Below are the calculated mean nearest-neighbour distance and minimum direct gap of 17 sheets that contain selenium. The calculations used PBE as implemented in CP2K.

| crystal | mean nearest-neighbour distance (Å) | minimum direct gap (eV) |
|---|---|---|
| ZrSn3Se4S4 | 2.6544 | 0.685 |
| ZrPtSe4 | 2.6008 | 0.693 |
| TiPtSeS3 | 2.3911 | 1.101 |
| ScInSb2Se6 | 2.7311 | 1.125 |
| SnPbSe2 | 2.7710 | 1.100 |
| ZrPtSeS3 | 2.4566 | 1.274 |
| ScInSe3 | 2.6151 | 0.714 |
| PbSb2Te2Se2 | 2.9878 | 0.286 |
| Pt4Te2SeS5 | 2.4557 | 1.028 |
| GePb3TeSe2S | 2.7622 | 1.181 |
| BiSbSe3 | 2.8427 | 1.075 |
| ZnPt3Se4 | 2.4747 | 0.274 |
| TaRhSe4 | 2.5229 | 0.197 |
| Pt2SnSe6 | 2.5610 | 1.374 |
| Pt2SeS3 | 2.4215 | 1.707 |
| Y2Te2Se | 2.9893 | 1.627 |
| Zr2SeS3 | 2.5928 | 0.888 |

In mean nearest-neighbour distance, the table spans from TiPtSeS3, at 2.3911 Å, up to Y2Te2Se, at 2.9893 Å. Knowing the mean nearest-neighbour distance of a crystal in this set says little about its minimum direct gap. For ZrPtSeS3 and ZnPt3Se4, the mean nearest-neighbour distance is nearly equal (2.4566 Å against 2.4747 Å), whereas the minimum direct gap differs markedly (1.274 eV against 0.274 eV).